### Results for crystals of space group P3_221: mean nearest-neighbour distance and effective hole mass

For 6 crystals of space group P3_221, the following table gives the mean nearest-neighbour distance and effective hole mass as calculated with r2SCAN+D3(BJ) in VASP 6.6.1.

```
crystal	mean nearest-neighbour distance (Å)	hole mass (mₑ)
HgTe	2.7234	0.651
HgS	2.3881	1.189
Se	2.3837	0.392
HgO	2.0634	1.569
S	2.0625	1.445
O	1.4305	3.217
```

O has the largest effective hole mass in the table, 3.217 mₑ, and Se has the smallest, 0.392 mₑ. On the whole, the mean nearest-neighbour distance falls as the effective hole mass rises, with some exceptions. An exception is HgTe: its effective hole mass of 0.651 mₑ is larger than that of Se (0.392 mₑ), while its mean nearest-neighbour distance of 2.7234 Å is larger than that of Se (2.3837 Å).